# Crystals of space group Pm: calculated bulk modulus, minimum optical phonon frequency and Young's modulus

The bulk modulus, minimum optical phonon frequency and Young's modulus of 10 crystals of space group Pm were determined by PET-OMat-S calculations in UPET and are presented below.

```
crystal      bulk modulus (GPa)  min. optical phonon at Γ (cm⁻¹)  Young's modulus (GPa)
GePb3C2                      57                               31                     78
Al2AsP                       74                               69                    107
Cu3Au3Sn2                    90                               40                     40
Ti2Pt2Si3Ge                 129                               79                    128
Hf2PtWSi4                   159                               84                    158
MnFe4Co                     162                              137                    211
CoPd3Pt2Si3                 166                               56                    120
PdPt2IrSi4                  177                               50                    212
MnFe4Co3Pt2                 186                               76                    181
HfMoCN                      255                              119                    329
```

- The highest minimum optical phonon frequency in the table, 137 cm⁻¹, belongs to MnFe4Co, and the lowest, 31 cm⁻¹, to GePb3C2.
- The minimum optical phonon frequency generally follows the Young's modulus, being higher in crystals whose Young's modulus is higher.
- A counterexample is given by PdPt2IrSi4 and Ti2Pt2Si3Ge. With a Young's modulus of 212 GPa, PdPt2IrSi4 exceeds Ti2Pt2Si3Ge (128 GPa) in this respect, but its minimum optical phonon frequency, 50 cm⁻¹, is lower than the 79 cm⁻¹ found for Ti2Pt2Si3Ge.
- Although MnFe4Co and PdPt2IrSi4 have nearly the same Young's modulus (211 GPa and 212 GPa), their minimum optical phonon frequency differs clearly, at 137 cm⁻¹ and 50 cm⁻¹.